Minimum direct gap, electron affinity and ionisation energy of films with (100) faces: calculated values

Calculations with r2SCAN in VASP were made for 8 films with (100) faces, and the minimum direct gap, electron affinity and ionisation energy obtained from them are listed below. Before these calculations, the structures had been relaxed with a different method, PBE.

```
crystal          crystal structure                    film  minimum direct gap (eV)  electron affinity (eV)  ionisation energy (eV)
KNaSe(100)                    Pnma                   8.1 Å                      2.1                     1.4                    3.57
YSc5N6(100)                   C2/m                  13.8 Å                      0.4                     3.6                    3.94
AlIn2AsP2(100)                Imm2                   8.3 Å                      1.8                     3.8                    5.60
Ga3As2N(100)                  Imm2                   7.6 Å                      1.5                     4.0                    5.46
GaIn4As3P2(100)               Imm2                   8.5 Å                      1.2                     4.0                    5.24
Al2GaAs3(100)                    –  8 Å, As at the surface                      1.9                     4.1                    5.53
In2Se3(100)                   Imm2                  10.4 Å                      1.5                     4.5                    5.92
MgBe2Pb2S5(100)               C2/m                  12.9 Å                      1.8                     4.5                    5.59
```

The ionisation energy and the electron affinity went largely together: a higher ionisation energy usually came with a larger electron affinity. This did not hold for AlIn2AsP2(100) and Al2GaAs3(100). The ionisation energy of AlIn2AsP2(100) was higher (5.60 eV against 5.53 eV), while its electron affinity was smaller (3.8 eV against 4.1 eV).